The workflow computed density of states near the Fermi level, maximum shift of a host atom and outward shift of the neighbours for 7 point defects in crystals that contain selenium. It used rVV10 as the method and the unnamed code as the program. The results are collected in the following table.

```
crystal	crystal structure	defect	DOS within 0.4 eV of the Fermi level (states/eV per atom)	max. shift of a host atom (Å)	mean outward shift of neighbours (Å)
NbW3Se8	P-6m2	W vacancy (site 2 of 2), cell of 35 atoms	0.505	0.044	0.014
TiPt2SnSe8	P3m1	Ti-on-Pt antisite (site 1 of 2), cell of 36 atoms	0.376	0.099	0.044
Nb2Sn2SeS7	P3m1	S-on-Sn antisite (site 2 of 2), cell of 36 atoms	0.380	0.111	-0.103
Pt5Te2Se8	P-3m1	Se vacancy (site 4 of 4), cell of 44 atoms	0.372	0.135	-0.006
P8TeSe3	P3m1	P vacancy (site 5 of 8), cell of 47 atoms	0.313	0.679	0.268
TaSn2Se4S2	P3m1	Se vacancy (site 2 of 4), cell of 35 atoms	0.334	0.704	-0.014
Hf4TiSe10	P-3m1	Ti vacancy, cell of 59 atoms	0.106	0.722	0.055
```

The data show an inverse tendency. A higher density of states near the Fermi level generally comes with a smaller maximum shift of a host atom. Compare the S-on-Sn antisite in Nb2Sn2SeS7 with the Ti-on-Pt antisite in TiPt2SnSe8. The density of states near the Fermi level is 0.380 states/eV per atom for the S-on-Sn antisite in Nb2Sn2SeS7 and 0.376 states/eV per atom for the Ti-on-Pt antisite in TiPt2SnSe8, so it is higher for the S-on-Sn antisite in Nb2Sn2SeS7. The maximum shift of a host atom is 0.111 Å for the S-on-Sn antisite in Nb2Sn2SeS7 and 0.099 Å for the Ti-on-Pt antisite in TiPt2SnSe8, which is larger for the S-on-Sn antisite in Nb2Sn2SeS7. The density of states near the Fermi level is highest for the W vacancy in NbW3Se8 (0.505 states/eV per atom) and lowest for the Ti vacancy in Hf4TiSe10 (0.106 states/eV per atom).